**Oxygen vacancies: maximum gap near the Fermi level and defect formation energy**

We report here the maximum gap near the Fermi level and defect formation energy of 12 oxygen vacancies, as calculated at the r2SCAN level in VASP 6.6.1.

```
crystal     crystal structure                                               defect  max. gap near the Fermi level (eV)  defect formation energy (eV)
Al2Ga2GeO8               C2/m  O vacancy (next to 1 Al and 2 Ga), cell of 38 atoms                               3.929                         4.257
KClO3                     R3m                          O vacancy, cell of 44 atoms                               3.916                         1.134
Si3GeO8                  P2/m            O vacancy (site 2 of 4), cell of 47 atoms                               3.767                         4.773
Ti2SiGeO8                  C2            O vacancy (site 1 of 4), cell of 23 atoms                               3.622                         3.871
YTaO4                   I-4m2           O vacancy (next to 2 Ta), cell of 29 atoms                               3.084                         6.651
ScZn3AlO6                 R3m            O vacancy (site 2 of 6), cell of 32 atoms                               2.983                         4.179
MgO               zinc blende                          O vacancy, cell of 31 atoms                               2.662                         6.816
TiO2                 I4_1/amd                          O vacancy, cell of 29 atoms                               2.610                         5.486
Mg3Zn5O8                 Imm2            O vacancy (site 4 of 4), cell of 31 atoms                               2.198                         4.632
AlGaIn2O6                  Cm  O vacancy (next to 2 Al and 1 In), cell of 29 atoms                               1.678                         3.949
ZnCdO2                   P3m1  O vacancy (next to 1 Cd and 3 Zn), cell of 31 atoms                               0.893                         3.662
CdSnO3                    R32            O vacancy (4-fold site), cell of 29 atoms                               0.240                         3.818
```

Within this set, the defect formation energy does not vary with the maximum gap near the Fermi level in any systematic way. A similar maximum gap near the Fermi level does not imply a similar defect formation energy: the O vacancy in Al2Ga2GeO8 and the O vacancy in KClO3, at 3.929 eV and 3.916 eV, have defect formation energies of 4.257 eV and 1.134 eV respectively. The highest defect formation energy in the table is that of the O vacancy in MgO (6.816 eV), and the lowest is that of the O vacancy in KClO3 (1.134 eV).

All defects are treated in the neutral charge state, with the elemental phases as the reservoirs for added or removed atoms.